Using GPAW 26.7.0 with LDA, I obtained substitution energy and maximum gap near the Fermi level for 13 point defects in crystals that contain oxygen. These are listed in the table.

| crystal | crystal structure | defect | substitution energy (eV) | max. gap near the Fermi level (eV) |
|---|---|---|---|---|
| CaHf2O5 | Cmcm | N-doped, cell of 32 atoms | 5.906 | 3.8 |
| ZrO2 | P4_2/nmc | Nb-doped, cell of 24 atoms | 3.423 | 3.6 |
| Mg7ZnO8 | Cmmm | N-doped, cell of 32 atoms | 6.209 | 3.5 |
| SiGeO4 | Cmmm | In-doped, cell of 24 atoms | 3.438 | 3.1 |
| Ba2ScNbO6 | Fm-3m | La-doped, cell of 30 atoms | -0.074 | 2.8 |
| ScZnAlO4 | R3m | In-doped, cell of 28 atoms | 5.405 | 2.8 |
| SiO2 | P4_2/mnm | Pd-doped, cell of 24 atoms | 7.733 | 2.4 |
| AlIn3O6 | R3 | Cd-doped, cell of 40 atoms | 3.032 | 1.7 |
| MgZn2O3 | Cmc2_1 | La-doped, cell of 36 atoms | 0.127 | 1.7 |
| K2TaNbO6 | P4/mmm | Zr-doped, cell of 40 atoms | 1.107 | 1.5 |
| TiSiO4 | Cmmm | Ta-doped, cell of 24 atoms | 0.603 | 1.2 |
| MgZnO2 | P-4m2 | Ag-doped, cell of 32 atoms | 6.566 | 1.1 |
| MgZn4CdO6 | P3m1 | N-doped, cell of 36 atoms | 4.822 | 0.5 |

The largest value of substitution energy in this set, 7.733 eV, is that of Pd-doped SiO2. The smallest, -0.074 eV, is that of La-doped Ba2ScNbO6. In this table, knowing the maximum gap near the Fermi level of a crystal tells me little about its substitution energy.

Defect energies are for neutral defects, with atoms exchanged with the pure elements.